This table lists the formation energy, density and volume per atom of 10 crystals that contain selenium, calculated with BLYP+D3 in SIESTA 5.4.2. Whether all of these crystals can be made is beyond what such calculations show, and some of them exist only on paper.

| crystal | formation energy (eV/atom) | density (g/cm³) | volume per atom (Å³) |
|---|---|---|---|
| Zn6Cd2TeSeS6 (Pm) | −0.8475 | 4.582 | 23.0 |
| ZnSe (wurtzite) | −0.7346 | 5.131 | 23.4 |
| AlInCu2Se4 (I-4) | −0.6483 | 5.168 | 23.5 |
| Cu2ZnSnSe4 (I-4) | −0.4055 | 5.532 | 23.5 |
| MgZnSe2 (Pca2_1) | −1.1474 | 4.147 | 24.8 |
| MgZnSe2 (Pmc2_1) | −1.1444 | 4.143 | 24.8 |
| MgSe (wurtzite) | −1.5737 | 3.281 | 26.1 |
| Cd12TeSeS10 (P1) | −0.8338 | 4.864 | 26.7 |
| GaIn3Se2S2 (R3m) | −0.7063 | 4.709 | 28.0 |
| ZnPbTeSe (Pmm2) | −0.4642 | 6.666 | 29.8 |

Across the table, the formation energy mostly rises with the density, though not in every case. The tendency does not hold for ZnSe and GaIn3Se2S2. Although the density of ZnSe is higher (5.131 g/cm³ compared with 4.709 g/cm³), its formation energy, −0.7346 eV/atom, is lower than that of GaIn3Se2S2, −0.7063 eV/atom. The formation energy ranges from −1.5737 eV/atom for MgSe to −0.4055 eV/atom for Cu2ZnSnSe4.